Listed here are 14 crystals that contain iodine with their density, band gap and formation energy. The values come from calculations with PBEsol, run in GPAW. As a rule, band gaps from PBEsol fall below the measured ones.

| crystal | structure | density (g/cm³) | band gap (eV) | formation energy (eV/atom) |
|---|---|---|---|---|
| CuAgI2 | P-4m2 | 5.9 | 0.988 | −0.305 |
| Al2Pt4P3I3 | P3m1 | 8.8 | 0.000 | −0.357 |
| Ag6ICl5 | Cmmm | 6.1 | 0.487 | −0.388 |
| In4I2BrCl | Cm | 5.4 | 0.831 | −0.672 |
| Tl2Ge2I3Br3 | Cm | 5.2 | 0.545 | −0.672 |
| Tl3I2Br | P4/mmm | 7.8 | 1.372 | −0.770 |
| ScPbSe2I | I-4m2 | 5.3 | 0.862 | −0.933 |
| Li2HgI4 | P-42m | 4.8 | 1.597 | −1.009 |
| CsI3 | Pnma | 4.6 | 1.788 | −1.083 |
| CsRbSnI6 | P4_2/mmc | 4.8 | 0.000 | −1.118 |
| CsCdI2Br | C2 | 5.1 | 1.337 | −1.191 |
| Cs2SnPbI4Br2 | Pmmm | 4.7 | 0.466 | −1.222 |
| KPbIBrCl | Pmmm | 4.0 | 1.121 | −1.259 |
| Cs2SnI3Cl3 | R3m | 4.2 | 0.780 | −1.362 |

- The formation energy and the density mostly rise together in this table.
- Against the trend, CuAgI2 combines a higher formation energy than Tl3I2Br (−0.305 eV/atom versus −0.770 eV/atom) with a lower density (5.9 g/cm³ versus 7.8 g/cm³).
- Al2Pt4P3I3 shows the highest density in the table (8.8 g/cm³), while KPbIBrCl shows the lowest (4.0 g/cm³).